### Maximum gap near the Fermi level, change in volume per atom, distance to the site's neighbours and maximum atomic spin moment in a set of point defects in crystals that contain oxygen

Calculations with r2SCAN, performed in the unnamed plane-wave code, provide the maximum gap near the Fermi level, change in volume per atom, distance to the site's neighbours and maximum atomic spin moment of the 11 point defects in crystals that contain oxygen tabulated below.

| crystal | crystal structure | defect | max. gap near the Fermi level (eV) | change in volume (%) | mean distance to neighbours (Å) | max. spin moment of an atom (μB) |
|---|---|---|---|---|---|---|
| TiZnO3 | R-3 | Ga-doped, cell of 40 atoms | 3.33 | -0.315 | 2.02 | 0.112 |
| CaSnO3 | R-3 | 12.5% Ga | 3.74 | -1.048 | 2.03 | 0.121 |
| Sc2O3 | R-3c | 6.25% Pb | 2.16 | 1.961 | 2.33 | 0.150 |
| YTaO4 | C2/c | Mg-doped, cell of 24 atoms | 4.51 | -1.756 | 2.36 | 0.156 |
| TiO2 | I4_1/amd | 12.5% H | 2.63 | 0.429 | 2.01 | 0.238 |
| Y2Si2O7 | P2_1/m | Bi-doped, cell of 44 atoms | 3.64 | 1.908 | 2.09 | 0.241 |
| NbGaO4 | C2/m | 25% Zn | 3.49 | 0.958 | 2.04 | 0.258 |
| Sr3Al2O6 | I4/mmm | P-doped, cell of 44 atoms | 1.21 | 4.271 | 2.24 | 0.432 |
| YAlO3 | R32 | 4.17% N | 2.77 | 0.586 | 2.10 | 0.591 |
| Y2Sc4O9 | R3 | 11.1% N | 1.96 | 0.800 | 2.36 | 0.669 |
| WO3 | P2_1/c | Ti-doped, cell of 32 atoms | 1.01 | 2.065 | 1.94 | 0.722 |

Ordering the crystals by maximum gap near the Fermi level shows that the change in volume per atom mostly runs the other way. Those with a larger maximum gap near the Fermi level usually have a smaller change in volume per atom. Against this tendency, Bi-doped Y2Si2O7 has a larger maximum gap near the Fermi level than TiO2 with 12.5% H (3.64 eV and 2.63 eV) but a larger change in volume per atom (1.908 % and 0.429 %). Of all crystals listed, P-doped Sr3Al2O6 shows the largest change in volume per atom (4.271 %). At the other end of the range stands Mg-doped YTaO4, with -1.756 %.